In this section we turn to 11 crystals of space group Immm that contain selenium, whose density and volume per atom were calculated with PBE using VASP and are set out in the table below.

<table>
<tr><th>crystal</th><th>density (g/cm³)</th><th>volume per atom (Å³)</th></tr>
<tr><td>ScInTeSe</td><td>5.414</td><td>28.09</td></tr>
<tr><td>Be3Te2Se</td><td>3.784</td><td>26.42</td></tr>
<tr><td>In2PtSe2</td><td>7.423</td><td>26.07</td></tr>
<tr><td>GaInSe</td><td>4.731</td><td>30.83</td></tr>
<tr><td>GeSn2Se3</td><td>5.798</td><td>26.11</td></tr>
<tr><td>Nb2PdSe5</td><td>6.255</td><td>22.80</td></tr>
<tr><td>YSe2</td><td>5.264</td><td>25.95</td></tr>
<tr><td>Ca2SiSe6</td><td>3.347</td><td>32.09</td></tr>
<tr><td>HgPtSeF3</td><td>7.719</td><td>19.06</td></tr>
<tr><td>Mg3Se</td><td>2.407</td><td>26.20</td></tr>
<tr><td>MgCdSeS2</td><td>3.177</td><td>29.25</td></tr>
</table>

The volumes per atom range from 19.06 Å³ for HgPtSeF3 up to 32.09 Å³ for Ca2SiSe6. The density broadly moves against the volume per atom, so that crystals whose volume per atom is larger tend to have a density that is lower. A departure from this tendency is seen for GaInSe and Mg3Se. Of the two, GaInSe has the larger volume per atom, 30.83 Å³ compared with 26.20 Å³, whereas its density, 4.731 g/cm³, is higher than the 2.407 g/cm³ of Mg3Se. The comparison between GaInSe and Mg3Se shows that a larger volume per atom does not by itself mean a lower density. The atoms of GaInSe have a mean mass of 88 u, those of Mg3Se only 38 u, and since density is mean atomic mass divided by volume per atom, this heavier mass makes GaInSe the denser of the two. A similar volume per atom does not imply a similar density, as Be3Te2Se and In2PtSe2 show: their volumes per atom of 26.42 Å³ and 26.07 Å³ nearly coincide, while their densities are 3.784 g/cm³ and 7.423 g/cm³.